Below are the ionisation energy, mean nearest-neighbour distance, electron affinity and band gap of 6 films that contain silicon. All values come from PBEsol calculations run in the unnamed code.

| crystal | crystal structure | film | ionisation energy (eV) | mean nearest-neighbour distance (Å) | electron affinity (eV) | band gap (eV) |
|---|---|---|---|---|---|---|
| SiO2(100) | P4_12_12 | 7.5 Å | 8.0 | 1.622 | 2.37 | 5.65 |
| ThSiO4(110) | – | 13 Å, O at the surface | 7.1 | 1.758 | 2.78 | 4.30 |
| Si3N4(0001) | P6_3/m | 7.3 Å | 5.8 | 1.680 | 3.88 | 1.93 |
| SiGeO4(100) | Pmn2_1 | 4.2 Å | 7.3 | 1.688 | 6.80 | 0.45 |
| Rb2SiI5Br(100) | I4mm | 15.8 Å | 5.6 | 2.833 | 5.31 | 0.32 |
| Cu2SiSe3(010) | Cc | 11.6 Å | 5.1 | 2.302 | 4.89 | 0.23 |

Crystals with a higher ionisation energy tend to have a larger band gap as well, though not in every case. One exception is SiGeO4(100) compared with ThSiO4(110): SiGeO4(100) has the higher ionisation energy of the two (7.3 eV against 7.1 eV), yet its band gap is smaller (0.45 eV against 4.30 eV).